**Results for films with (100) faces: electron affinity and ionisation energy**

The table that follows gives calculated values of electron affinity and ionisation energy for 10 films with (100) faces. All calculations were run in the unnamed plane-wave code with PBE.

| crystal | crystal structure | film | electron affinity (eV) | ionisation energy (eV) |
|---|---|---|---|---|
| Sr3Ca3Ti6S4O14(100) | – | 8 Å, S at the surface | 5.64 | 7.00 |
| SnO2(100) | P4_2/nmc | 7.2 Å | 6.34 | 6.72 |
| Sr2HfSnO6(100) | I4/m | 11.5 Å | 3.33 | 5.99 |
| VMnO4(100) | Pmn2_1 | 5.7 Å | 5.44 | 5.82 |
| ZnHg2TeS2(100) | Imm2 | 8.6 Å | 4.41 | 5.56 |
| In5AsP4(100) | Imm2 | 4.2 Å | 3.57 | 5.34 |
| In2SbAs(100) | P-4m2 | 11.4 Å | 4.18 | 4.58 |
| GaIn4Sb5(100) | I-4m2 | 9.3 Å | 4.03 | 4.54 |
| Si2SO3(100) | – | 8 Å, S at the surface | 3.69 | 4.35 |
| Sr4As2O(100) | I4/mmm | 9.7 Å | 2.12 | 2.62 |

A larger electron affinity generally goes along with a higher ionisation energy in this table. A comparison of In2SbAs(100) with Sr2HfSnO6(100) runs the other way. With 4.18 eV against 3.33 eV, the electron affinity of In2SbAs(100) is larger, while its ionisation energy, 4.58 eV against 5.99 eV, is lower. At the upper end of the ionisation energy values stands Sr3Ca3Ti6S4O14(100) with 7.00 eV. The lower end is held by Sr4As2O(100), with 2.62 eV. Taken together, the 3 crystals that contain arsenic reach a mean ionisation energy of 4.18 eV. For the remaining crystals the mean is 5.71 eV.